# Crystals that contain tellurium: longitudinal speed of sound and minimum optical phonon frequency

The table below lists the longitudinal speed of sound and minimum optical phonon frequency of 12 crystals that contain tellurium, all calculated with Stillinger-Weber in LAMMPS 22 Jul 2025.

| crystal | longitudinal speed of sound (km/s) | min. optical phonon at Γ (cm⁻¹) |
|---|---|---|
| Hg5TeSe4 (Imm2) | 2.97 | 35.7 |
| ZnCd4Te5 (R3m) | 3.50 | 28.4 |
| Cd4Te3Se (P-43m) | 3.57 | 76.6 |
| Cd4Hg2TeSe5 (P3m1) | 3.53 | 27.2 |
| Zn3Cd3TeSe3S2 (P31m) | 4.56 | 80.0 |
| Zn4Te3Se (R3m) | 4.20 | 44.7 |
| Zn4CdTe4Se (R3m) | 3.82 | 34.5 |
| ZnTe (wurtzite) | 3.72 | 58.6 |
| Cd6Te5Se (Cm) | 3.52 | 55.9 |
| Hg10TeSe8S (Cm) | 3.05 | 34.0 |
| Zn2CdTe2S (Cm) | 4.40 | 72.7 |
| Zn2TeSe (P-4m2) | 4.64 | 107.7 |

Of all the crystals in the table, Zn2TeSe has the highest longitudinal speed of sound, 4.64 km/s, and Hg5TeSe4 the lowest, 2.97 km/s. As a broad tendency, the crystals with the higher minimum optical phonon frequency are also those with the higher longitudinal speed of sound, but the tendency admits exceptions. The tendency does not hold for Hg5TeSe4 and Cd4Hg2TeSe5. Here the crystal with the higher minimum optical phonon frequency, Hg5TeSe4 (35.7 cm⁻¹ against 27.2 cm⁻¹), has the lower longitudinal speed of sound: 2.97 km/s against 3.53 km/s. Averaged over the 3 crystals that contain mercury, the longitudinal speed of sound comes to 3.18 km/s, compared with 3.99 km/s for the rest.